Maximum atomic spin moment and density of crystals of 5 elements

The table lists the maximum atomic spin moment and density of 10 crystals of 5 elements, calculated with PBEsol in VASP.

```json
[
  {"crystal": "Al5CoNi2CuIr", "structure": "Pm", "max. spin moment of an atom (μB)": 0.23, "density (g/cm³)": 7.70},
  {"crystal": "Al6Co2Ni2CuPt", "structure": "Pmm2", "max. spin moment of an atom (μB)": 0.47, "density (g/cm³)": 7.41},
  {"crystal": "Sc2Al3InCu3O12", "structure": "Cm", "max. spin moment of an atom (μB)": 0.58, "density (g/cm³)": 4.87},
  {"crystal": "CdCuSiGeO6", "structure": "R3", "max. spin moment of an atom (μB)": 0.60, "density (g/cm³)": 6.11},
  {"crystal": "MgAl3GaCuO8", "structure": "R3m", "max. spin moment of an atom (μB)": 0.60, "density (g/cm³)": 4.48},
  {"crystal": "VNi2Pd3Si2Ge", "structure": "Pm", "max. spin moment of an atom (μB)": 1.00, "density (g/cm³)": 8.58},
  {"crystal": "BaSrLaRuO6", "structure": "R3", "max. spin moment of an atom (μB)": 1.96, "density (g/cm³)": 6.21},
  {"crystal": "Ca6Ti2CoNiO12", "structure": "R32", "max. spin moment of an atom (μB)": 2.47, "density (g/cm³)": 4.17},
  {"crystal": "CsRbKCrF6", "structure": "F-43m", "max. spin moment of an atom (μB)": 2.79, "density (g/cm³)": 4.03},
  {"crystal": "Mg2Cr2P2BrCl", "structure": "Cmm2", "max. spin moment of an atom (μB)": 3.53, "density (g/cm³)": 2.94}
]
```

Of all crystals listed, VNi2Pd3Si2Ge has the highest density (8.58 g/cm³), while Mg2Cr2P2BrCl has the lowest density (2.94 g/cm³). On the whole, the density and the maximum atomic spin moment move in opposite directions, with a higher density mostly matching a smaller maximum atomic spin moment. VNi2Pd3Si2Ge and Sc2Al3InCu3O12 run against this tendency. VNi2Pd3Si2Ge has the higher density of the two (8.58 g/cm³ against 4.87 g/cm³), yet its maximum atomic spin moment is larger (1.00 μB against 0.58 μB). CdCuSiGeO6 and BaSrLaRuO6 match closely in density (6.11 g/cm³, 6.21 g/cm³) but not in maximum atomic spin moment (0.60 μB, 1.96 μB).